## Ionisation energy, electron affinity and minimum direct gap calculated for films with (11-20) faces

Using GPAW, we computed the ionisation energy, electron affinity and minimum direct gap of 6 films with (11-20) faces at the WC level. The results are listed in the table. The structures entering the calculations were taken from an earlier relaxation with HSE06.

| crystal | crystal structure | film | ionisation energy (eV) | electron affinity (eV) | minimum direct gap (eV) |
|---|---|---|---|---|---|
| GaBiTeO6(11-20) | P312 | 10.4 Å | 6.950 | 4.75 | 2.32 |
| MgSnPbSe3(11-20) | P3m1 | 6.2 Å | 4.631 | 4.14 | 0.60 |
| GaSiO3(11-20) | P-31m | 7.0 Å | 7.257 | 4.07 | 3.19 |
| CsIBr2(11-20) | R-3m | 9.6 Å | 5.815 | 4.06 | 1.86 |
| MgZn2P2(11-20) | P-3m1 | 9.8 Å | 4.621 | 4.02 | 0.65 |
| AlBPN(11-20) | P3m1 | 7.9 Å | 5.232 | 3.47 | 1.77 |

The ionisation energy and the minimum direct gap are positively correlated: where the ionisation energy is higher, the minimum direct gap is usually larger too. Comparing MgSnPbSe3(11-20) and MgZn2P2(11-20) shows a deviation from this behaviour, since MgSnPbSe3(11-20) combines a higher ionisation energy (4.631 eV against 4.621 eV) with a minimum direct gap that is smaller (0.60 eV against 0.65 eV). Among the crystals considered, GaSiO3(11-20) has the highest ionisation energy (7.257 eV), whereas MgZn2P2(11-20) has the lowest ionisation energy (4.621 eV).